### Table of Poisson's ratio, elastic constant C12 and volume per atom for crystals that contain germanium

Listed below are 7 crystals that contain germanium with their Poisson's ratio, elastic constant C12 and volume per atom, calculated in MACE at the MACE-MPA-0 level.

| crystal | structure | Poisson's ratio | C12 (GPa) | volume per atom (Å³) |
|---|---|---|---|---|
| Mg2NbGeO6 | R3 | 0.288 | 107.22 | 10.8 |
| Co4PtGe | P-6m2 | 0.389 | 210.61 | 12.5 |
| Ba2GeSnO6 | P4/mmm | 0.232 | 86.37 | 13.6 |
| BaPdSiGe2 | I4mm | 0.293 | 42.48 | 21.7 |
| NaAlGe | half-Heusler | 0.307 | 22.24 | 21.7 |
| MgGeSe3 | R-3 | 0.383 | 52.17 | 23.3 |
| Mg3Si2GeAs6 | P31m | 0.363 | 36.23 | 25.7 |

As a tendency, the crystals with the larger volumes per atom have the lower elastic constants C12. MgGeSe3 and NaAlGe depart from this tendency. The volume per atom of MgGeSe3 is larger (23.3 Å³ against 21.7 Å³), but its elastic constant C12 is higher (52.17 GPa against 22.24 GPa). Mg3Si2GeAs6 shows the largest volume per atom in the table, 25.7 Å³. The smallest volume per atom, 10.8 Å³, belongs to Mg2NbGeO6.